For 8 crystals that contain tin, we report the density of states near the Fermi level and maximum atomic spin moment as obtained from calculations with r2SCAN, run in VASP. The crystal structures used here had already been relaxed with PBEsol before these calculations were run. No calculation is needed for the mean atomic mass, which is obtained from the composition given by the formula.

| crystal | structure | mean atomic mass (u) | DOS within 0.2 eV of the Fermi level (states/eV per atom) | max. spin moment of an atom (μB) |
|---|---|---|---|---|
| MnRh2Sn | Heusler | 94.9 | 0.297 | 3.992 |
| SrFeSnBi | I4/mmm | 117.8 | 0.593 | 2.833 |
| Mn3Fe3Sn2 | P-6m2 | 71.2 | 0.694 | 2.797 |
| CrSnO3 | R3c | 43.7 | 0.416 | 2.655 |
| Fe3Sn | P6_3/mmc | 71.6 | 0.526 | 2.611 |
| ZrRuSnPbO6 | Imm2 | 61.4 | 0.231 | 1.444 |
| Ce3Sn | Cu3Au type | 134.8 | 1.883 | 1.032 |
| CeAlSn | I4_1md | 95.3 | 1.716 | 0.957 |

Of all entries, Ce3Sn has the highest density of states near the Fermi level, at 1.883 states/eV per atom, while ZrRuSnPbO6 has the lowest density of states near the Fermi level, at 0.231 states/eV per atom. Across the table, crystals with a higher density of states near the Fermi level tend to have a higher mean atomic mass as well, although the trend is not strict. One departure from this trend is Mn3Fe3Sn2: its density of states near the Fermi level of 0.694 states/eV per atom is higher than that of MnRh2Sn (0.297 states/eV per atom), yet its mean atomic mass, 71.2 u, is lower than the 94.9 u of MnRh2Sn.